Transverse speed of sound and minimum direct gap of crystals that contain oxygen

Here are calculated transverse speed of sound and minimum direct gap for 17 crystals that contain oxygen. The calculations were done with AM05 in SIESTA.

| crystal | structure | transverse speed of sound (km/s) | minimum direct gap (eV) |
|---|---|---|---|
| CsLiCrO4 | F-43m | 1.534 | 3.046 |
| CsLiMoO4 | F-43m | 1.630 | 4.546 |
| InCuO2 | R-3m | 2.231 | 0.602 |
| BaO | rock salt | 2.608 | 2.038 |
| GaCuO2 | R-3m | 3.098 | 1.584 |
| Mg2SiSnO6 | Cm | 3.189 | 2.126 |
| CaSnO3 | R-3 | 3.326 | 3.092 |
| ZrO2 | P4_2/nmc | 3.624 | 4.015 |
| TiSiO4 | F-43m | 3.700 | 4.354 |
| Ba2TaAlO6 | Fm-3m | 3.799 | 3.563 |
| Ba2ScTaO6 | P4/mmm | 3.823 | 1.139 |
| GeO2 | rutile | 4.312 | 0.926 |
| K2TaSbO6 | Fm-3m | 4.444 | 1.950 |
| SrTiO3 | cubic perovskite | 4.852 | 2.188 |
| SiCO4 | F-43m | 5.343 | 6.158 |
| TiSiO4 | Cmmm | 5.851 | 1.011 |
| MgO | rock salt | 5.969 | 4.393 |

The highest transverse speed of sound in the table belongs to MgO (5.969 km/s), the lowest to CsLiCrO4 (1.534 km/s). In this set, transverse speed of sound and minimum direct gap do not seem to be related in any clear way. With almost equal transverse speeds of sound, 3.799 km/s for Ba2TaAlO6 and 3.823 km/s for Ba2ScTaO6, the two still differ clearly in minimum direct gap: 3.563 eV against 1.139 eV. Mean transverse speed of sound: 4.801 km/s for the 3 crystals that contain titanium, 3.495 km/s for all others.